# Band gap, volume per atom and density for a set of crystals that contain sulfur

Below are 8 crystals that contain sulfur with their band gap, volume per atom and density, all computed with r2SCAN using VASP 6.6.1.

| crystal | band gap (eV) | volume per atom (Å³) | density (g/cm³) |
|---|---|---|---|
| Hf5S2N5 (C2/m) | 0.00 | 14.229 | 9.984 |
| In2Se2S (Imm2) | 1.21 | 29.003 | 4.805 |
| SrLaNi2S6 (Fm-3m) | 0.00 | 18.955 | 4.698 |
| Sc3MnS4 (Pm-3m) | 0.00 | 17.640 | 3.742 |
| LaCuS2 (R-3m) | 2.47 | 29.534 | 3.747 |
| CdPb2Te2S (P-3m1) | 0.57 | 29.549 | 7.625 |
| ZnCu3S4 (P3m1) | 0.00 | 17.820 | 4.476 |
| AlAuHg2S4 (I-42m) | 0.28 | 23.355 | 6.696 |

A larger volume per atom generally goes with a larger band gap here, though not in every case. An exception: CdPb2Te2S has a larger volume per atom than In2Se2S (29.549 Å³ against 29.003 Å³), yet its band gap is smaller (0.57 eV against 1.21 eV).